A computational survey of elastic constant C13, elastic constant C33 and mean nearest-neighbour distance in crystals of space group P4/mmm

The table lists the elastic constant C13, elastic constant C33 and mean nearest-neighbour distance of 16 crystals of space group P4/mmm, calculated at the PBEsol level with the unnamed plane-wave code.

```
crystal    C13 (GPa)  C33 (GPa)  mean nearest-neighbour distance (Å)
Ba2YNbO6        63.0      278.7                                2.207
NbAl2Ru3       149.2      392.2                                2.619
Nb3AlRu2       143.8      247.8                                2.731
NbAl           111.4      221.3                                2.806
Nb2CoRu        214.5      277.0                                2.663
GaInAg2         67.2      111.6                                2.946
ZrNbMo2N4      140.3      685.0                                2.164
Fe6AuPt        173.4      243.0                                2.599
NbVC2          125.5      698.0                                2.148
TiGa            97.8      200.3                                2.774
Re3W           319.7      471.8                                2.686
VAu3           149.8      211.4                                2.764
Sr2ZrTiO6       87.7      340.2                                2.140
ScGaN2         132.7      342.6                                2.179
Hf2SnPbO6       90.8      347.9                                2.225
Mg2TaPt3       121.0      214.1                                2.756
```

Among the crystals considered, GaInAg2 has the largest mean nearest-neighbour distance (2.946 Å), while Sr2ZrTiO6 has the smallest (2.140 Å). The data indicate an inverse tendency: where the mean nearest-neighbour distance is larger, the elastic constant C33 is mostly lower.

One departure from the trend concerns Re3W and Ba2YNbO6: the mean nearest-neighbour distance of Re3W is larger (2.686 Å versus 2.207 Å), yet its elastic constant C33 (471.8 GPa) is higher than that of Ba2YNbO6 (278.7 GPa). A comparable exception arises for NbAl2Ru3 and Sr2ZrTiO6. The larger mean nearest-neighbour distance belongs to NbAl2Ru3 (2.619 Å, compared with 2.140 Å for Sr2ZrTiO6), but the elastic constant C33 of NbAl2Ru3, 392.2 GPa, is higher than that of Sr2ZrTiO6, 340.2 GPa. NbVC2 and Sr2ZrTiO6 are almost identical in mean nearest-neighbour distance, with 2.148 Å and 2.140 Å, but differ markedly in elastic constant C33: 698.0 GPa against 340.2 GPa.